Bulk modulus, elastic constant C44, mean nearest-neighbour distance and elastic constant C13 of crystals that contain niobium

For 11 crystals that contain niobium, the table reports the bulk modulus, elastic constant C44, mean nearest-neighbour distance and elastic constant C13, computed at the PET-OMat-S level in UPET 0.3.1.

```
crystal      structure  bulk modulus (GPa)  C44 (GPa)  mean nearest-neighbour distance (Å)  C13 (GPa)
TaNbSe8           P422                50.7       28.9                                2.614         17
NbAl2Ni          I-4m2               134.8       37.1                                2.701        100
TaNb2P3          P-6m2               189.7      180.9                                2.548        129
TiNb3Al2Rh6      P-3m1               190.3        5.0                                2.581        130
Ta2Nb3P5         P-6m2               190.6      182.1                                2.548        131
HfTi3Nb2N6      P4/mmm               267.1       92.8                                2.136        135
TaNbCN             P-6               274.7      155.8                                2.113        142
TaNbCN          P4/mmm               304.5       95.2                                2.226        149
Ta3Nb4N7        I4/mmm               299.8       54.6                                2.196        152
TaNbNi6         P4/mmm               209.1       62.2                                2.594        180
Nb3CN              R3m               238.8       84.1                                2.194        184
```

As a tendency, the mean nearest-neighbour distance is smaller for crystals whose bulk modulus is higher. TaNbCN (P4/mmm) and HfTi3Nb2N6 run against the tendency: with a bulk modulus of 304.5 GPa against 267.1 GPa, TaNbCN (P4/mmm) has the higher bulk modulus, whereas its mean nearest-neighbour distance, 2.226 Å against 2.136 Å, is larger. A further exception concerns TaNbNi6 and TaNb2P3. TaNbNi6 has the higher bulk modulus (209.1 GPa against 189.7 GPa), yet its mean nearest-neighbour distance is larger (2.594 Å against 2.548 Å). The mean nearest-neighbour distance ranges from 2.113 Å for TaNbCN (P-6) to 2.701 Å for NbAl2Ni.